Below are 9 point defects in crystals that contain ruthenium. For each one, the table gives distance to the site's neighbours and density of states near the Fermi level. The values come from PBEsol calculations in Quantum ESPRESSO 7.5.

```
crystal	crystal structure	defect	mean distance to neighbours (Å)	DOS within 0.4 eV of the Fermi level (states/eV per atom)
NiRu	R-3m	25% Pt, −0.8% biaxial strain in the (0001) plane	2.58	1.34
AlRu	R-3m	Sn-doped, −1.5% biaxial strain in the (111) plane, cell of 32 atoms	2.61	0.69
AlCuRu2	Pmn2_1	25% Ge	2.65	0.97
ScRu	CsCl type	Ta-doped, cell of 32 atoms	2.68	0.78
Nb2Co3Ru3	P-4m2	16.7% Au	2.68	1.01
Ru	hcp	6.25% Cu, +1.6% biaxial strain in the (0001) plane	2.68	0.93
Al3Ru2	I4/mmm	Zn-doped, cell of 25 atoms	2.76	0.36
TiAlNiRu	P4mm	25% Sc	2.79	0.39
TaAlRu2	P4/mmm	Pt-doped, cell of 32 atoms	2.85	0.37
```

Distance to the site's neighbours and density of states near the Fermi level tend to move in opposite directions. Where the distance to the site's neighbours is larger, the density of states near the Fermi level is usually lower. The tendency does not hold for Nb2Co3Ru3 with 16.7% Au and Sn-doped AlRu. The distance to the site's neighbours is 2.68 Å for Nb2Co3Ru3 with 16.7% Au and 2.61 Å for Sn-doped AlRu. The density of states near the Fermi level is 1.01 states/eV per atom for Nb2Co3Ru3 with 16.7% Au and 0.69 states/eV per atom for Sn-doped AlRu, so higher for Nb2Co3Ru3 with 16.7% Au.

Pt-doped TaAlRu2 has the largest distance to the site's neighbours, at 2.85 Å. NiRu with 25% Pt has the smallest, at 2.58 Å. For the 5 crystals that contain aluminium, the mean distance to the site's neighbours comes to 2.73 Å. For all other crystals, it comes to 2.66 Å.